For each of 6 crystals of space group P4_2/mnm that contain oxygen, the table gives the density and lattice parameter a as calculated with LDA+U in VASP 6.6.1.

| crystal | density (g/cm³) | a (Å) |
|---|---|---|
| SiO2 | 4.308 | 4.16 |
| TiO2 | 4.209 | 4.59 |
| MoO2 | 6.236 | 4.63 |
| HfO2 | 9.633 | 4.78 |
| NbO2 | 5.888 | 4.93 |
| WO2 | 11.048 | 4.94 |

The highest density in the table belongs to WO2 (11.048 g/cm³), the lowest to TiO2 (4.209 g/cm³). Crystals with a higher density mostly have a larger lattice parameter a as well. The tendency does not hold for SiO2 and TiO2. With 4.308 g/cm³ against 4.209 g/cm³, SiO2 has the higher density, but its lattice parameter a, 4.16 Å, is smaller than that of TiO2, 4.59 Å.